## Films with (11-20) faces: surface energy and mean nearest-neighbour distance

Listed here are 12 films with (11-20) faces together with their surface energy and mean nearest-neighbour distance. The calculations used PET-MAD-S 1.6 as implemented in UPET.

| crystal | crystal structure | film | surface energy (J/m²) | mean nearest-neighbour distance (Å) |
|---|---|---|---|---|
| Hg3TeS2(11-20) | P3m1 | 8.8 Å | 0.1 | 2.5442 |
| Hg2TeSe(11-20) | R3m | 4.5 Å | 0.2 | 2.6524 |
| Pb2TeSe(11-20) | R-3m | 4.4 Å | 0.2 | 2.8824 |
| CdZnS2(11-20) | P3m1 | 4.0 Å | 0.4 | 2.3045 |
| Zn5Se2S3(11-20) | R3m | 3.9 Å | 0.4 | 2.2851 |
| MgCdSe2(11-20) | R3m | 10.8 Å | 0.5 | 2.5582 |
| GaInSb2(11-20) | R3m | 11.4 Å | 0.5 | 2.6896 |
| GeSnC2(11-20) | R3m | 5.1 Å | 0.8 | 1.7398 |
| ZnSiN2(11-20) | R3m | 9.2 Å | 1.2 | 1.7531 |
| AlGaIn2N4(11-20) | R3m | 5.0 Å | 1.6 | 1.9329 |
| CoAgO2(11-20) | R-3m | 8.5 Å | 1.7 | 1.9141 |
| GaAlN2(11-20) | P3m1 | 6.3 Å | 2.2 | 1.8366 |

The largest mean nearest-neighbour distance in the table belongs to Pb2TeSe(11-20), at 2.8824 Å, and the smallest to GeSnC2(11-20), at 1.7398 Å. On the whole, mean nearest-neighbour distance runs against surface energy: where the surface energy is higher, the mean nearest-neighbour distance tends to be smaller. Compare GaInSb2(11-20) with Hg3TeS2(11-20). GaInSb2(11-20) has the higher surface energy, 0.5 J/m² against 0.1 J/m², and still its mean nearest-neighbour distance of 2.6896 Å is larger than the 2.5442 Å of Hg3TeS2(11-20). CoAgO2(11-20) and GeSnC2(11-20) are another exception. CoAgO2(11-20) has the higher surface energy (1.7 J/m² against 0.8 J/m²), yet its mean nearest-neighbour distance is larger, at 1.9141 Å compared with 1.7398 Å.